**Calculated effective electron mass and minimum direct gap for crystals that contain oxygen**

For 8 crystals that contain oxygen, effective electron mass and minimum direct gap were calculated with PW91 using PySCF. The results are given below. The geometries are those obtained from an earlier relaxation with PBEsol. The mean atomic mass is not a calculated result. It follows directly from the chemical formula.

| crystal | mean atomic mass (u) | electron mass (mₑ) | minimum direct gap (eV) |
|---|---|---|---|
| ZnCdSi2O6 (R3) | 33.0 | 0.316 | 3.2 |
| BaSrTiSnO6 (Pmm2) | 48.8 | 0.532 | 3.1 |
| BaSrHfTiO6 (Pmm2) | 54.7 | 0.651 | 2.6 |
| BaSrZrTiO6 (Pmm2) | 46.0 | 0.614 | 2.5 |
| SrTiO3 (cubic perovskite) | 36.7 | 0.544 | 2.2 |
| ZnCdGe2O6 (R3) | 41.9 | 0.206 | 2.1 |
| Na2O (antifluorite) | 20.7 | 0.330 | 2.0 |
| HfGeO4 (Cmmm) | 52.5 | 0.342 | 1.6 |

No clear relation between minimum direct gap and effective electron mass is seen in this table.